PBEsol calculations in VASP gave the mean nearest-neighbour distance, minimum direct gap, effective hole mass and maximum zone-centre phonon frequency without LO shift listed here for 7 crystals of space group Fd-3m.

```
crystal   mean nearest-neighbour distance (Å)  minimum direct gap (eV)  hole mass (mₑ)  max. phonon at Γ, no LO shift (cm⁻¹)
Lu2Si2O7                                1.882                     5.20            1.32                                   787
HfS2                                    2.528                     0.41            0.39                                   330
In2Ge2O7                                1.953                     1.38            1.82                                   782
NaTaO3                                  2.109                     3.10            1.25                                   894
SnS2                                    2.572                     1.17            0.81                                   315
La2Ti2O7                                2.055                     2.87            0.65                                   710
Sc2Si2O7                                1.845                     3.87            1.37                                   858
```

NaTaO3 has the highest maximum zone-centre phonon frequency without LO shift in the table, 894 cm⁻¹, and SnS2 the lowest maximum zone-centre phonon frequency without LO shift, 315 cm⁻¹. Minimum direct gap and maximum zone-centre phonon frequency without LO shift mostly rise together: a larger minimum direct gap usually means a higher maximum zone-centre phonon frequency without LO shift. Lu2Si2O7 goes against this: its minimum direct gap is larger than that of NaTaO3 (5.20 eV against 3.10 eV), yet its maximum zone-centre phonon frequency without LO shift is lower (787 cm⁻¹ against 894 cm⁻¹).